Computed minimum optical phonon frequency, volume per atom and maximum zone-centre phonon frequency without LO shift across crystals that contain gallium

Here are 10 crystals that contain gallium with their minimum optical phonon frequency, volume per atom and maximum zone-centre phonon frequency without LO shift. Every value was computed with r2SCAN, and the runs were done in the unnamed plane-wave code.

| crystal | structure | min. optical phonon at Γ (cm⁻¹) | volume per atom (Å³) | max. phonon at Γ, no LO shift (cm⁻¹) |
|---|---|---|---|---|
| GaIn3Sb4 | Pmm2 | 39.7 | 33.55 | 201.81 |
| Ga4AsP3 | Amm2 | 72.8 | 20.85 | 363.31 |
| Sc2GaIn2N5 | C2/m | 112.2 | 11.52 | 619.88 |
| AlGa3InN5 | R3m | 71.6 | 11.98 | 787.49 |
| Al2Ga2SiO8 | C2/m | 163.3 | 10.08 | 930.75 |
| GaIn2Sb3 | I-4m2 | 41.1 | 33.04 | 204.30 |
| TiGa3 | Cu3Au type | 146.5 | 15.41 | 249.43 |
| Sc3AlGaN5 | Imm2 | -82.6 | 10.39 | 701.09 |
| Na2GaInS4 | I-4 | 89.8 | 24.62 | 355.57 |
| Ga4C3 | R-3m | 100.0 | 12.33 | 684.13 |

The volume per atom and the maximum zone-centre phonon frequency without LO shift pull in opposite directions. A larger volume per atom usually means a lower maximum zone-centre phonon frequency without LO shift. Not every crystal fits, though. Ga4AsP3 has a volume per atom of 20.85 Å³ against 15.41 Å³ for TiGa3, but its maximum zone-centre phonon frequency without LO shift, at 363.31 cm⁻¹, is higher than the 249.43 cm⁻¹ of TiGa3. GaIn3Sb4 stands out with the largest volume per atom in the table (33.55 Å³), and Al2Ga2SiO8 has the smallest volume per atom (10.08 Å³).

In the phonon table, a negative frequency stands for an imaginary one. It means the structure is not stable in this form.